The table lists density of states near the Fermi level and maximum atomic spin moment for 9 crystals of space group P4/mmm that contain nickel, calculated with AM05 in VASP.

```
crystal	DOS within 0.2 eV of the Fermi level (states/eV per atom)	max. spin moment of an atom (μB)
CoNiC2	0.7	0.73
Co2Ni5Pt	1.5	1.75
Fe3Co2Ni	1.1	2.69
Fe2Ni5Pt	0.8	2.92
FeCoNi5Pd	1.3	2.92
Mn2ZnNi	0.6	3.13
Mn2Ni5Pt	1.1	3.19
MnFeNi5Pd	0.8	3.23
MnFe2NiPt2	0.9	3.48
```

The table shows no clear relation between maximum atomic spin moment and density of states near the Fermi level.

These results say nothing about whether every crystal listed can be made. Some have only been proposed on paper.